Calculations with rev-vdW-DF2, run in CP2K, gave the minimum direct gap and in-plane Young's modulus of 10 single layers that contain sulfur, which are listed in the table.

```
crystal,minimum direct gap (eV),in-plane Young's modulus (N/m)
SnS,1.695,28.6
SiSnCS,1.097,64.4
SiGeCS,1.352,88.7
PtS2,1.914,83.8
PbS,1.751,50.3
WTeS,1.601,116.1
ZrSeS,1.237,70.9
MoTeS,1.417,102.3
TiS2,1.016,53.1
ZnAl2S4,1.750,119.9
```

No clear connection between the in-plane Young's modulus and the minimum direct gap was found in this set. Of the crystals in the table, PtS2 had the largest minimum direct gap, at 1.914 eV, and TiS2 the smallest minimum direct gap, at 1.016 eV.